## Computed volume per atom and density across crystals of space group C2/m

Collected here are the volume per atom and density of 9 crystals of space group C2/m, as obtained from PET-OMat-S calculations in UPET. Unlike the other columns, the mean atomic mass is not calculated but follows directly from the formula.

| crystal | volume per atom (Å³) | density (g/cm³) | mean atomic mass (u) |
|---|---|---|---|
| TaW4 | 16.5 | 18.439 | 183.3 |
| IrRu | 14.1 | 17.232 | 146.6 |
| CoIr2Ru3 | 13.5 | 15.253 | 124.4 |
| ZrHf3C2N2 | 12.2 | 11.505 | 84.8 |
| ZrHf4TiN6 | 11.5 | 11.323 | 78.1 |
| NiCu3 | 11.5 | 9.025 | 62.3 |
| GeSn3O8 | 11.9 | 6.489 | 46.4 |
| Y2ScGaN4 | 12.9 | 5.591 | 43.6 |
| Al3InN4 | 9.6 | 5.429 | 31.5 |

A tendency can be seen for the density to be higher in crystals whose volume per atom is larger. An exception to the tendency is found in Y2ScGaN4 and ZrHf4TiN6, where the volume per atom is larger for Y2ScGaN4 (12.9 Å³ versus 11.5 Å³) while the density of Y2ScGaN4 is lower (5.591 g/cm³ versus 11.323 g/cm³). In terms of atomic quantities, the density equals the mean atomic mass divided by the volume per atom. A factor of 1.6605 turns u per Å³ into g/cm³. A mean volume per atom of 11.6 Å³ is found for the 4 crystals that contain nitrogen, compared with 13.5 Å³ for the others. TaW4 has the largest volume per atom in the table, 16.5 Å³, and Al3InN4 the smallest volume per atom, 9.6 Å³.